**Crystals that contain zinc and their computed effective electron mass and mean nearest-neighbour distance**

For 9 crystals that contain zinc I ran LDA calculations in GPAW. The table shows the resulting effective electron mass and mean nearest-neighbour distance.

| crystal | structure | electron mass (mₑ) | mean nearest-neighbour distance (Å) |
|---|---|---|---|
| CaZn3O4 | Pm-3m | 0.183 | 2.17 |
| Zn6Te2SeS3 | P3m1 | 0.123 | 2.36 |
| ZnGa2Se4 | I-4 | 0.123 | 2.41 |
| Li2Zn2AsP | P-4m2 | 0.288 | 2.45 |
| Sc2Zn2S5 | P-3m1 | 0.369 | 2.46 |
| ZnTe | wurtzite | 0.091 | 2.59 |
| ZnGa2Te4 | I-4 | 0.331 | 2.60 |
| ZnAl2Te4 | I-4 | 0.314 | 2.61 |
| Na4Mg3ZnAs4 | I-42m | 0.097 | 2.71 |

Sc2Zn2S5 has the largest effective electron mass in the table at 0.369 mₑ, and ZnTe has the smallest effective electron mass at 0.091 mₑ. The mean nearest-neighbour distance tells you little about the effective electron mass in this table. I don't see a consistent pattern. With a mean nearest-neighbour distance of 2.59 Å for ZnTe and 2.60 Å for ZnGa2Te4, the two are close, yet the effective electron mass comes out at 0.091 mₑ and 0.331 mₑ. I should add that a calculation like this does not show whether all of these crystals can be made, and some exist only on paper.